## Calculated distance to the site's neighbours, change in volume per atom and substitution energy of aluminium-doped crystals

So far, 6 aluminium-doped crystals have been calculated with SevenNet-0 in SevenNet, and their distance to the site's neighbours, change in volume per atom and substitution energy are listed in the table.

```
crystal	crystal structure	defect	mean distance to neighbours (Å)	change in volume (%)	substitution energy (eV)
Ti9WGe6	Amm2	Al-doped, cell of 32 atoms	2.75	0.3	0.983
SiO2	C2/c	Al-doped, cell of 24 atoms	1.75	4.2	2.047
Si7C	R3	Al-doped, cell of 32 atoms	1.95	1.1	0.293
SiC	P6_3mc	Al-doped, cell of 48 atoms	1.98	0.7	0.825
PdPt3Si3Ge	Pm	Al-doped, cell of 32 atoms	2.69	0.1	-0.843
Nb3Ga	Pm-3n	Al-doped, cell of 32 atoms	2.91	0.1	-0.044
```

With some exceptions, the crystals whose change in volume per atom is larger show a smaller distance to the site's neighbours. Against this trend, Al-doped Ti9WGe6 has a larger change in volume per atom than Al-doped PdPt3Si3Ge (0.3 % and 0.1 %), but its distance to the site's neighbours of 2.75 Å is larger than the 2.69 Å of Al-doped PdPt3Si3Ge.

Defect energies are given for neutral defects, with atoms exchanged with the pure elements.